We start with 8 crystals that contain fluorine. Their volume per atom and density were calculated with PBE in VASP 6.6.1, and the table shows the results. Unlike the other columns, the mean atomic mass needs no calculation of this kind, since it is fixed by the formula.

```
crystal  structure  mean atomic mass (u)  volume per atom (Å³)  density (g/cm³)
BF            Cmmm                    15                   7.7              3.2
LaF5         F-43m                    39                  11.4              5.7
V3F       P6_3/mmc                    43                  13.3              5.3
LiF         P4/mmm                    13                  14.1              1.5
WCl3F2        P4mm                    55                  19.1              4.8
Ag3SF        Pm-3m                    75                  19.2              6.5
Hg2F        rutile                   140                  24.0              9.7
LaY4F        F-43m                    86                  34.6              4.1
```

At one end of the range is LaY4F, whose volume per atom is largest in the table at 34.6 Å³, and at the other end is BF, whose volume per atom is smallest, at 7.7 Å³. As a rule, though not without exceptions, the crystals whose mean atomic mass is higher also have a larger volume per atom. Look at LaF5 and LiF to see that the rule is not strict: LaF5 has a higher mean atomic mass (39 u against 13 u), but a smaller volume per atom (11.4 Å³ against 14.1 Å³).